### The electron affinity and ionisation energy of single layers that contain selenium

Below are the electron affinity and ionisation energy of 10 single layers that contain selenium. None of these numbers comes from experiment. They were all calculated in VASP 6.6.1 at the HSE06 level. The crystal structures were relaxed beforehand, with PBE.

```
crystal      electron affinity (eV)  ionisation energy (eV)
ZrHf2SeS5                     4.898                   6.685
ZrHf3Te4Se4                   4.629                   5.166
GaGeBiSe4                     4.633                   5.689
Mo3Se2S4                      4.030                   6.095
Hf2SnSeS5                     5.271                   6.882
Hf2TiSe2S4                    5.136                   6.291
Bi2Te2Se                      4.543                   5.888
AlGa5Te5Se                    3.592                   5.698
PbSe                          3.054                   4.873
Hf2TiSe3S3                    4.973                   6.133
```

Start with the extremes. Hf2SnSeS5 has the largest electron affinity in the table, at 5.271 eV. PbSe has the smallest, at 3.054 eV. The ionisation energy and the electron affinity tend to rise together in this table. A crystal with a higher ionisation energy will most often have a larger electron affinity. A few may break the pattern.

Not every pair follows the trend. For Mo3Se2S4 the ionisation energy is 6.095 eV and the electron affinity is 4.030 eV. For GaGeBiSe4 they are 5.689 eV and 4.633 eV. So Mo3Se2S4 has the higher ionisation energy, but its electron affinity is smaller. Now group the crystals. Take the 5 that contain hafnium. Their electron affinity averages 4.981 eV. For the rest, the average is 3.970 eV. Compare GaGeBiSe4 and AlGa5Te5Se. Their ionisation energy is nearly the same: 5.689 eV and 5.698 eV. Their electron affinity is clearly not: 4.633 eV and 3.592 eV.